The table lists 11 crystals that contain fluorine together with their formation energy and band gap on the k-point mesh, calculated with PBE+U in VASP. A gap below 0.1 eV counts as zero. No calculation enters the mean atomic mass, which is given by the formula of each crystal.

| crystal | structure | formation energy (eV/atom) | mean atomic mass (u) | gap on the k-point mesh (eV) |
|---|---|---|---|---|
| NiCu4F7 | F-43m | -1.593 | 37 | 0.0 |
| CdCoAgF6 | P-31c | -2.054 | 44 | 0.0 |
| CaVCu2F8 | I-4 | -2.736 | 31 | 0.0 |
| V7NiO12F4 | Cm | -2.533 | 28 | 0.8 |
| Na2MnZnF7 | Imma | -2.833 | 27 | 1.3 |
| Rb2Co3SnF12 | R-3m | -2.665 | 39 | 2.0 |
| Cs2RbVF6 | P-1 | -3.177 | 52 | 2.6 |
| SrInCoF7 | C2/c | -3.071 | 39 | 2.6 |
| LiNiOF | P4/nmm | -2.182 | 25 | 2.6 |
| SrMgMnF6 | P-31c | -3.680 | 31 | 4.2 |
| Rb4Mg3NiF12 | Cmmm | -3.306 | 35 | 5.2 |

A mean band gap on the k-point mesh of 3.3 eV is found for the 3 crystals that contain rubidium, and one of 1.4 eV for the rest. The band gap on the k-point mesh and the formation energy tend to move in opposite directions across the table. A counterexample is provided by LiNiOF and CaVCu2F8. The band gap on the k-point mesh is 2.6 eV for LiNiOF and 0.0 eV for CaVCu2F8, so that of LiNiOF is larger. The formation energy is -2.182 eV/atom for LiNiOF and -2.736 eV/atom for CaVCu2F8, so that of LiNiOF is higher.